A computational survey of work function and density of states near the Fermi level in films with (100) faces

The work function and density of states near the Fermi level of 7 films with (100) faces were determined by LDA calculations in GPAW 26.7.0 and are presented below. All calculations were performed on structures previously relaxed at the r2SCAN level.

| crystal | crystal structure | film | work function (eV) | DOS within 0.2 eV of the Fermi level (states/eV per atom) |
|---|---|---|---|---|
| NiGe(100) | Pnma | 10.6 Å | 4.9 | 0.5 |
| W6Mo(100) | C2/m | 9.0 Å | 4.5 | 0.8 |
| TiTaSi4(100) | Amm2 | 8.8 Å | 4.8 | 0.5 |
| TiAu4(100) | I4/m | 12.9 Å | 5.4 | 0.6 |
| Sc5GeTe4(100) | I4/m | 9.1 Å | 3.6 | 0.7 |
| HfNiGe2(100) | Pmn2_1 | 7.8 Å | 4.5 | 0.6 |
| TiAl(100) | P4/nmm | 9.8 Å | 3.7 | 1.0 |

The data indicate an inverse tendency: where the work function is larger, the density of states near the Fermi level is mostly lower. This tendency is not without exceptions. Although TiAu4(100) has the larger work function (5.4 eV against 4.8 eV for TiTaSi4(100)), its density of states near the Fermi level of 0.6 states/eV per atom is higher than that of TiTaSi4(100), 0.5 states/eV per atom.